## Point defects in crystals that contain nickel: calculated change in volume per atom and distance to the site's neighbours

The change in volume per atom and distance to the site's neighbours of 18 point defects in crystals that contain nickel are listed in the table below. All values were calculated at the PET-OMat-S level with UPET.

```
crystal,crystal structure,defect,change in volume (%),mean distance to neighbours (Å)
AlNi,Cmmm,"12.5% Pd, −2% biaxial strain in the (110) plane",1.60,2.553
Eu3In4Ni4,I-43m,25% Zn,3.23,2.696
FeNi3,Cu3Au type,"Cr-doped, cell of 32 atoms",0.16,2.502
Co2NiSi6,P-3m1,4.17% Ge,0.81,2.575
ZnFe2Ni3,P4/mmm,8.33% Pt,2.12,2.614
TiNiSi,half-Heusler,"Pt-doped, cell of 24 atoms",2.41,2.504
K2NiF4,I4/mmm,"Cu-doped, cell of 28 atoms",1.02,2.050
NiO,R-3m,"Fe-doped, cell of 28 atoms",0.99,2.170
NiPd5Te6,P-3m1,5.56% Bi,0.29,2.868
Fe2Ni,I4/mmm,10% Co,-0.38,2.523
Mn6Ni16Ge7,Fm-3m,"Pb-doped, cell of 29 atoms",3.92,2.497
Ni,I4/mmm,"6.25% Zn, +1.5% biaxial strain in the (001) plane",0.95,2.519
Al2NiCu,Cm,11.1% Fe,-0.32,2.652
Ni4PdPt2,R3m,6.25% Al,0.46,2.622
Sc5Co4Ni,P4/mmm,"Zn-doped, cell of 40 atoms",1.16,2.778
ThNi2Ge2,I4/mmm,"Pb-doped, +0.75% biaxial strain in the (001) plane, cell of 25 atoms",1.77,2.677
Ti3NiCu2S8,R-3m,"Cd-doped, cell of 28 atoms",3.49,2.465
Fe2Co3Ni3,P-4m2,"Mo-doped, cell of 32 atoms",0.84,2.527
```

No clear relation between the change in volume per atom and the distance to the site's neighbours is apparent in this table. The smallest change in volume per atom is obtained for Fe2Ni with 10% Co, with -0.38 %, and the largest for Pb-doped Mn6Ni16Ge7, with 3.92 %.